## Crystals of space group R3 that contain germanium: band gaps

The table lists the band gaps of 12 crystals of space group R3 that contain germanium, calculated with PBEsol in SIESTA 5.4.2. Structural relaxation was performed with PBE before the property calculations. The mean atomic masses listed are formula-based values, not calculation results.

```
crystal         band gap (eV)  mean atomic mass (u)
MgZnSiGeO6               3.34                  28.6
Si3Ge3N8                 2.72                  29.6
MgZnGe2O6                2.66                  33.1
Mg2Zn2Ge3SnO12           2.33                  35.4
HfZnCdGeO6               2.27                  52.5
MgZnGeSnO6               2.11                  37.7
Mg2Zn2GeSn3O12           1.88                  40.0
Co4Si3Ge                 0.00                  49.1
Co3RuSi3Ge               0.00                  54.3
Ta3Co3RuGe               0.00                 111.7
Co3Ni3RuGe               0.00                  65.8
Mn3FeGe4                 0.00                  63.9
```

In most cases the band gap is smaller where the mean atomic mass is higher. Compared with Mg2Zn2GeSn3O12, HfZnCdGeO6 has a higher mean atomic mass (52.5 u against 40.0 u), while its band gap is larger (2.27 eV against 1.88 eV). For the subset of 4 crystals that contain cobalt, the mean band gap is 0.00 eV. For the remaining crystals it is 2.16 eV.